Calculated density and volume per atom of crystals of two elements

The following values of density and volume per atom were obtained from PET-OMat-S+D3(BJ) calculations in UPET for 13 crystals of two elements.

```
crystal    structure  density (g/cm³)  volume per atom (Å³)
CrI2            P2_1              5.3                  31.8
ScN      zinc blende              3.4                  14.3
SrF2        fluorite              4.2                  16.5
MgF2            Imma              1.9                  18.5
MgTe            R-3m              4.0                  31.8
SrCl2       fluorite              3.1                  28.1
NbAs          I4_1md              8.1                  17.2
Tl2O            R-3m             10.2                  23.0
SiO2          P6_222              2.4                  13.8
Ta2O5           Cmmm              7.5                  14.0
TiO2          P3_221              2.2                  19.9
WS3           P4/nmm              4.2                  27.7
WS3           P4/ncc              4.9                  23.6
```

No clear connection between the density and the volume per atom can be seen among these crystals. Density equals the mean atomic mass over the volume per atom. If the mass is given in u and the volume in Å³, the quotient times 1.6605 is the density in g/cm³.